For 6 crystals of space group Pmm2, the table gives the Debye temperature and mean nearest-neighbour distance calculated with PBE in VASP 6.6.1.

| crystal | elastic Debye temperature (K) | mean nearest-neighbour distance (Å) |
|---|---|---|
| FeCoNi2 | 453.99 | 2.4800 |
| Al3InSb2P2 | 320.45 | 2.5176 |
| Al3InSb2As2 | 286.72 | 2.5838 |
| ZnCd3Te2SeS | 188.45 | 2.6023 |
| AlInSbAs | 253.48 | 2.6170 |
| ZnCdHg2Te4 | 152.53 | 2.7780 |

Of all entries, ZnCdHg2Te4 has the largest mean nearest-neighbour distance, at 2.7780 Å, and FeCoNi2 the smallest, at 2.4800 Å. Where the Debye temperature is higher, the mean nearest-neighbour distance tends to be smaller. Against the tendency, AlInSbAs has a higher Debye temperature than ZnCd3Te2SeS (253.48 K against 188.45 K) and still a mean nearest-neighbour distance that is larger, 2.6170 Å against 2.6023 Å.